## Calculated change in volume per atom and substitution energy of boron-doped crystals

The following table gives calculated values of change in volume per atom and substitution energy for 13 boron-doped crystals. The calculations were carried out in the unnamed code at the r2SCAN level.

```
crystal      crystal structure                     defect  change in volume (%)  substitution energy (eV)
WN                     WC type  B-doped, cell of 36 atoms                 0.442                     −1.51
Si4Ge3Sn4C5                 Pm  B-doped, cell of 32 atoms                 0.488                     −1.04
Si2GeSnC2                 P3m1  B-doped, cell of 36 atoms                 0.470                     −0.21
Si5Pb3                    Pmm2  B-doped, cell of 32 atoms                −2.805                      0.29
CdCN2                     R-3m  B-doped, cell of 64 atoms                −0.025                      0.38
Cu2SiS3                     Cc  B-doped, cell of 36 atoms                −2.126                      0.86
Si3C                      Imm2  B-doped, cell of 32 atoms                −2.813                      0.89
SiSn                        Cm  B-doped, cell of 32 atoms                −2.752                      0.95
ZnAg2GeSe4                 I-4  B-doped, cell of 40 atoms                −2.792                      1.23
ScTaC2                    R-3m  B-doped, cell of 28 atoms                 0.821                      1.38
HfNb3C2N2                P-6m2  B-doped, cell of 32 atoms                 1.005                      2.53
MgO2                      Pa-3  B-doped, cell of 48 atoms                 1.907                      3.60
In2Si2O7                  C2/m  B-doped, cell of 44 atoms                −1.376                      4.31
```

The change in volume per atom spans a range from −2.813 % for B-doped Si3C up to 1.907 % for B-doped MgO2. Comparing the change in volume per atom with the substitution energy, we find no consistent pattern in these data. Averaged over the 7 crystals that contain silicon, the change in volume per atom comes to −1.559 %, compared with 0.226 % for the others.

All defects considered are neutral, with energies given for atoms exchanged with the pure elements.